Maximum zone-centre phonon frequency without LO shift, minimum optical phonon frequency and density in crystals that contain tin

The maximum zone-centre phonon frequency without LO shift, minimum optical phonon frequency and density shown here were calculated for 10 crystals that contain tin with the unnamed plane-wave code at the HSE06 level.

```
crystal    structure  max. phonon at Γ, no LO shift (cm⁻¹)  min. optical phonon at Γ (cm⁻¹)  density (g/cm³)
InPd2Sn       P4/mmm                                171.04                            20.39             9.95
AuPd2Sn       P4/mmm                                185.06                            55.92            12.99
GeSnP2         I-42d                                372.87                            55.98             4.67
SnPb3O4         I4mm                                507.42                            63.69             7.94
Pt7Sn          Fm-3m                                189.70                            64.92            19.67
Ag5Sn            R32                                152.69                            65.04             9.80
FeSn          P6/mmm                                263.05                            66.96             7.50
PtSn       NiAs type                                192.35                            78.95            12.93
Cu3Sn           Pmmn                                205.84                            89.10             8.91
Zn2GeSnO6         R3                                678.25                           115.45             6.53
```

No crystal in the table exceeds the density of Pt7Sn, 19.67 g/cm³, and none falls below that of GeSnP2, 4.67 g/cm³. For most crystals, the higher the density, the lower the maximum zone-centre phonon frequency without LO shift. The trend does not always hold. Pt7Sn has a higher density than Ag5Sn (19.67 g/cm³ against 9.80 g/cm³), yet its maximum zone-centre phonon frequency without LO shift is higher: 189.70 cm⁻¹ compared with 152.69 cm⁻¹.